I calculated the Fermi velocity and density of states near the Fermi level of 10 crystals with the Heusler structure with PBEsol. The program used was SIESTA 5.4.2. The results are collected in the table. The crystal structures had been relaxed with PBE before these calculations. The mean atomic mass is not a calculated result. It follows directly from the chemical formula.

| crystal | mean Fermi velocity (×10⁵ m/s) | mean atomic mass (u) | DOS within 0.2 eV of the Fermi level (states/eV per atom) |
|---|---|---|---|
| Ni2RuSn | 1.5 | 84.29 | 1.385 |
| GaNi2Ru | 1.6 | 72.04 | 1.486 |
| CrCo2Si | 1.9 | 49.49 | 0.569 |
| MnGaCo2 | 2.0 | 60.63 | 0.613 |
| NbMn2Al | 2.3 | 57.44 | 0.770 |
| MnCo2Ge | 5.0 | 61.36 | 0.335 |
| MnCo2Si | 5.1 | 50.22 | 0.312 |
| MgInNi2 | 5.6 | 64.13 | 0.619 |
| LuInAu2 | 9.0 | 170.93 | 0.415 |
| LiAl2Ni | 9.2 | 29.90 | 0.253 |

When the density of states near the Fermi level is higher, the Fermi velocity is usually lower. The trend does not hold for NbMn2Al and CrCo2Si. NbMn2Al has a density of states near the Fermi level of 0.770 states/eV per atom, while CrCo2Si has 0.569 states/eV per atom. However, NbMn2Al has a Fermi velocity of 2.3 ×10⁵ m/s, which is higher than the 1.9 ×10⁵ m/s of CrCo2Si. The density of states near the Fermi level ranges from 0.253 states/eV per atom for LiAl2Ni to 1.486 states/eV per atom for GaNi2Ru.